### Crystals that contain indium: formation energy, effective hole mass and minimum direct gap

Here is a table of 10 crystals that contain indium with their formation energy, effective hole mass and minimum direct gap, all calculated with PBEsol in VASP.

| crystal | structure | formation energy (eV/atom) | hole mass (mₑ) | minimum direct gap (eV) |
|---|---|---|---|---|
| LaYIn2O6 | P3m1 | -2.51 | 4.825 | 1.62 |
| AlGa2In3P6 | C222 | -0.31 | 0.193 | 1.16 |
| Al4InN5 | Immm | -0.97 | 1.570 | 3.19 |
| LiHf2InO6 | R3 | -2.88 | 1.732 | 4.13 |
| LuScIn2O6 | I-42m | -2.15 | 0.785 | 1.67 |
| Sc2GaIn2N5 | Imm2 | -0.74 | 0.480 | 1.14 |
| Al3InAs2P2 | P3m1 | -0.39 | 0.251 | 0.95 |
| Al7InN8 | P3m1 | -1.28 | 0.804 | 1.42 |
| Ca2YInSe5 | Cmc2_1 | -1.53 | 0.715 | 1.33 |
| LiInS2 | R3m | -0.89 | 0.786 | 1.92 |

Crystals with a larger effective hole mass tend to have a lower formation energy, though this is a tendency rather than a strict rule. Al4InN5 and LuScIn2O6 are a case where the trend breaks. Although Al4InN5 has the larger effective hole mass, at 1.570 mₑ versus 0.785 mₑ, its formation energy is higher, at -0.97 eV/atom versus -2.15 eV/atom. Another exception shows up when LiInS2 is compared with Ca2YInSe5. The effective hole mass of LiInS2 is larger, 0.786 mₑ against 0.715 mₑ, yet its formation energy is higher: -0.89 eV/atom for LiInS2 and -1.53 eV/atom for Ca2YInSe5. LuScIn2O6 and LiInS2 have nearly the same effective hole mass (0.785 mₑ and 0.786 mₑ), but their formation energies differ clearly, at -2.15 eV/atom and -0.89 eV/atom. LaYIn2O6 has the largest effective hole mass, at 4.825 mₑ, while AlGa2In3P6 has the smallest, at 0.193 mₑ. Averaged over the 3 entries that contain oxygen, the effective hole mass is 2.447 mₑ, compared with 0.686 mₑ for the remaining ones.